Substitution energy, distance to the site's neighbours and change in volume per atom computed for point defects in crystals that contain scandium

The substitution energy, distance to the site's neighbours and change in volume per atom given below for 7 point defects in crystals that contain scandium come from calculations with PET-OMat-S in UPET 0.3.1.

```
crystal   crystal structure                                                             defect  substitution energy (eV)  mean distance to neighbours (Å)  change in volume (%)
ScInS2             P6_3/mmc                                         Te-doped, cell of 32 atoms                     1.046                           2.9505                  3.27
Sc2Nb2BC                 Cm                                          P-doped, cell of 24 atoms                    -0.655                           2.4811                  3.06
Y2ScGaN4                R3m                                         Pb-doped, cell of 32 atoms                     2.546                           2.3572                  2.75
ScTe              NiAs type  Y-doped, +1% biaxial strain in the (0001) plane, cell of 36 atoms                    -0.227                           3.0375                  0.83
YScInN3                Imm2                                         Sn-doped, cell of 54 atoms                     0.273                           2.3145                 -0.13
ScAlN2                   Cm                                         Si-doped, cell of 36 atoms                     0.175                           1.7714                 -0.77
YSc2N3                 C2/m                                         Ti-doped, cell of 24 atoms                     0.472                           2.2164                 -1.71
```

As a rule, though not in every case, the crystals with a larger change in volume per atom are also those with a larger distance to the site's neighbours. P-doped Sc2Nb2BC and Y-doped ScTe run against this tendency. Although the change in volume per atom of P-doped Sc2Nb2BC is larger, 3.06 % as against 0.83 %, its distance to the site's neighbours (2.4811 Å) is smaller than that of Y-doped ScTe (3.0375 Å). Averaged over the 4 crystals that contain nitrogen, the distance to the site's neighbours is 2.1649 Å, whereas the remaining crystals average 2.8230 Å. Y-doped ScTe stands out with the largest distance to the site's neighbours, 3.0375 Å, whereas the smallest value, 1.7714 Å, is found for Si-doped ScAlN2. The defects here carry no charge, and their energies assume exchange of atoms with the pure elements.